For 8 crystals of three elements, the table gives effective electron mass and band gap. The values come from RPBE calculations that I run in GPAW. The geometries are those relaxed with PBE+D3(BJ), a separate step with another method.

| crystal | structure | electron mass (mₑ) | band gap (eV) |
|---|---|---|---|
| CdHgI4 | C2/m | 0.5 | 1.3 |
| WSeS | R3m | 0.5 | 0.9 |
| In4Se3S | Pm | 0.1 | 0.5 |
| HfSn2S6 | P-3m1 | 0.5 | 1.1 |
| CdHgBr4 | C2/m | 0.3 | 2.0 |
| ZrSn2S6 | P-3m1 | 0.7 | 1.0 |
| PtSn2S6 | P-3m1 | 0.4 | 0.7 |
| CdHgCl4 | C2/m | 0.4 | 2.5 |

The effective electron mass ranges from 0.1 mₑ for In4Se3S up to 0.7 mₑ for ZrSn2S6. I see no clear relation between the band gap and the effective electron mass in this table. The series CdHgCl4 0.4 mₑ, CdHgBr4 0.3 mₑ, CdHgI4 0.5 mₑ changes one element down a group, yet the effective electron mass goes up at some steps and down at others.